**Table of volume per atom and density for crystals of two elements**

This memo reports volume per atom and density for 13 crystals of two elements. All values come from PBEsol+D4 calculations in GPAW 26.7.0.

\begin{tabular}{lrr}
\hline
crystal & volume per atom (Å³) & density (g/cm³) \\
\hline
KI (rock salt) & 41.5 & 3.3 \\
SiO2 (P6\_422) & 14.0 & 2.4 \\
Cu3Ge (P-6m2) & 12.6 & 8.7 \\
FeSi2 (P4/mmm) & 12.2 & 5.1 \\
SiO2 (rutile) & 7.9 & 4.2 \\
CsH (rock salt) & 28.9 & 3.8 \\
KCl (rock salt) & 29.6 & 2.1 \\
BN (wurtzite) & 5.8 & 3.5 \\
Fe2Ge (P6/mmm) & 12.2 & 8.4 \\
Ti3Al (Fm-3m) & 15.9 & 4.4 \\
MnS (zinc blende) & 14.6 & 4.9 \\
BN (zinc blende) & 5.8 & 3.6 \\
TaW (Cmmm) & 16.4 & 18.5 \\
\hline
\end{tabular}

These results do not tie the volume per atom to the density in any consistent way. Density is the ratio of mean atomic mass to volume per atom. In units of u and Å³, this ratio times 1.6605 gives the density in g/cm³. At 18.5 g/cm³, the density of TaW is the highest in the set. KCl has the lowest, 2.1 g/cm³.